# Crystals that contain titanium: bulk modulus, mean nearest-neighbour distance and shear modulus

This screening covers 17 crystals that contain titanium. For each crystal, the bulk modulus, mean nearest-neighbour distance and shear modulus were computed at the PET-OMat-S level using UPET 0.3.1.

| crystal | structure | bulk modulus (GPa) | mean nearest-neighbour distance (Å) | shear modulus (GPa) |
|---|---|---|---|---|
| Ti3Mo | Fm-3m | 125 | 2.77 | 2 |
| MgTiBi2S6 | R3 | 53 | 2.52 | 23 |
| TiMo | Cmmm | 171 | 2.66 | 29 |
| Ti2PtIrSi4 | Pm | 160 | 2.43 | 30 |
| TiHS2 | Cmcm | 72 | 2.03 | 32 |
| TiPdSi2 | Pmc2_1 | 138 | 2.47 | 45 |
| TiNiPt | Imm2 | 188 | 2.62 | 61 |
| TiCo4Ni3Si4 | Pm | 194 | 2.33 | 63 |
| Ti4Al3Si4Ge | C2 | 117 | 2.59 | 64 |
| TiFe3Co2 | Cmmm | 159 | 2.47 | 66 |
| NaLiTi2O4 | C2/m | 112 | 2.10 | 69 |
| TiAl2CoPt2 | Amm2 | 176 | 2.60 | 81 |
| TiTa2NbO8 | Cmmm | 206 | 2.03 | 88 |
| ZrTiMoN3 | P3m1 | 270 | 2.17 | 96 |
| TiTa3Si6Ge2 | C2 | 164 | 2.58 | 112 |
| Zr2TiCrN4 | P2/m | 222 | 2.17 | 118 |
| TiTaNbN3 | P-62c | 272 | 2.10 | 156 |

- The shear modulus of TiTaNbN3 is the highest in this set, at 156 GPa. At the other end, Ti3Mo has a shear modulus of 2 GPa.
- Crystals with a higher bulk modulus tend to have a higher shear modulus. The trend is not strict.
- Compare TiMo with NaLiTi2O4. The bulk modulus is 171 GPa for TiMo and 112 GPa for NaLiTi2O4. The shear modulus, however, is 29 GPa for TiMo and 69 GPa for NaLiTi2O4, so that of TiMo is lower.
- 3 crystals in the table contain nitrogen. Their mean shear modulus is 123 GPa. The remaining crystals average 55 GPa.